# Calculated values of Debye temperature and lattice parameter a for crystals with the cubic perovskite structure

For 14 crystals with the cubic perovskite structure I calculated the Debye temperature and lattice parameter a with PET-OMat-S, running the calculations in UPET. The results are in the table that follows.

```
crystal  elastic Debye temperature (K)  a (Å)
CsPbBr3                            127  6.006
TlGeI3                             132  5.923
KGeI3                              158  5.956
CsCaCl3                            225  5.468
CsCaF3                             322  4.582
BaPbO3                             364  4.352
RbBiO3                             393  4.339
KCaF3                              401  4.480
SrMoO3                             424  4.066
KTiH3                              484  4.009
NaTaO3                             577  3.979
LiTaO3                             578  3.960
KTaO3                              590  4.027
ScAlO3                             860  3.645
```

Of all the crystals here, ScAlO3 has the highest Debye temperature (860 K), while CsPbBr3 has the lowest (127 K). Crystals with a larger lattice parameter a mostly have a lower Debye temperature. The tendency does not hold for KTaO3 and NaTaO3. The lattice parameter a of KTaO3 is 4.027 Å and that of NaTaO3 is 3.979 Å, but the Debye temperature of KTaO3, 590 K, is higher than the 577 K of NaTaO3. The 7 crystals that contain oxygen have a mean Debye temperature of 541 K, the others one of 264 K.